# Crystals of two elements: Debye temperature and longitudinal speed of sound

Below are the Debye temperature and longitudinal speed of sound of 13 crystals of two elements. All values come from PET-OMAD-S calculations run in UPET 0.3.1.

<table>
<tr><th>crystal</th><th>structure</th><th>elastic Debye temperature (K)</th><th>longitudinal speed of sound (km/s)</th></tr>
<tr><td>NbN</td><td>I4_1md</td><td>705.66</td><td>8.1</td></tr>
<tr><td>ZrO2</td><td>P4_2/nmc</td><td>539.90</td><td>6.9</td></tr>
<tr><td>BePd</td><td>CsCl type</td><td>414.87</td><td>5.5</td></tr>
<tr><td>ZrRh3</td><td>Cu3Au type</td><td>411.85</td><td>5.6</td></tr>
<tr><td>AlCu3</td><td>Cu3Au type</td><td>380.38</td><td>5.2</td></tr>
<tr><td>YGe</td><td>Cmcm</td><td>348.09</td><td>5.0</td></tr>
<tr><td>Al3Ir</td><td>Cu3Au type</td><td>329.08</td><td>5.7</td></tr>
<tr><td>Li3Cu</td><td>Cu3Au type</td><td>304.25</td><td>4.3</td></tr>
<tr><td>Ge11Sn</td><td>Cm</td><td>295.90</td><td>4.5</td></tr>
<tr><td>MgAg3</td><td>Cu3Au type</td><td>268.90</td><td>4.0</td></tr>
<tr><td>Ga13Ge2</td><td>R-3m</td><td>223.15</td><td>3.7</td></tr>
<tr><td>InI</td><td>Cmcm</td><td>132.66</td><td>2.3</td></tr>
<tr><td>Ba3Sr</td><td>Fm-3m</td><td>103.46</td><td>2.1</td></tr>
</table>

On the whole, the longitudinal speed of sound goes up with the Debye temperature: where the Debye temperature is higher, the longitudinal speed of sound is mostly higher too. For BePd against Al3Ir it works the other way: the higher Debye temperature belongs to BePd (414.87 K against 329.08 K), but the longitudinal speed of sound of BePd is lower (5.5 km/s against 5.7 km/s). The highest longitudinal speed of sound in the table belongs to NbN (8.1 km/s), and the lowest to Ba3Sr (2.1 km/s).